### Point defects in crystals that contain cadmium: computed distance to the site's neighbours, change in volume per atom and maximum gap near the Fermi level

Below you will find distance to the site's neighbours, change in volume per atom and maximum gap near the Fermi level of 11 point defects in crystals that contain cadmium. The numbers come from WC calculations run in SIESTA.

| crystal | crystal structure | defect | mean distance to neighbours (Å) | change in volume (%) | max. gap near the Fermi level (eV) |
|---|---|---|---|---|---|
| ZnCd4Se5 | I-4m2 | 20% P | 2.53 | −2.89 | 0.5 |
| ZnCd4Se2S3 | R3m | 25% Al | 2.40 | −2.35 | 0.3 |
| SrCdF4 | R-3m | Sc-doped, cell of 24 atoms | 2.17 | −1.97 | 3.9 |
| Zn4Cd2SeS5 | P3m1 | Ag-doped, cell of 36 atoms | 2.55 | −0.95 | 0.7 |
| ZnCd2HgSe3S | Pm | As-doped, cell of 32 atoms | 2.52 | −0.58 | 0.3 |
| Zn2CdS3 | P3m1 | Al-doped, cell of 24 atoms | 2.30 | −0.18 | 1.8 |
| Zn4CdS5 | I-4m2 | 12.5% Li | 2.36 | 0.03 | 2.1 |
| CdTe | wurtzite | 12.5% Al | 2.74 | 0.05 | 0.6 |
| Cd5Te4S | R3m | I-doped, cell of 30 atoms | 3.03 | 1.81 | 0.3 |
| ZnCdC2O6 | R-3 | 12.5% Ga | 1.80 | 2.46 | 3.0 |
| Li2ZnCdP2 | P-4m2 | 6.25% Pb | 2.74 | 3.87 | 0.9 |

Li2ZnCdP2 with 6.25% Pb comes out on top for change in volume per atom with 3.87 %, while ZnCd4Se5 with 20% P sits at the bottom with −2.89 %. We could not find any clear link between maximum gap near the Fermi level and change in volume per atom in these results. Averaged over the 4 crystals that contain selenium, the change in volume per atom is −1.69 %. The others average 0.87 %.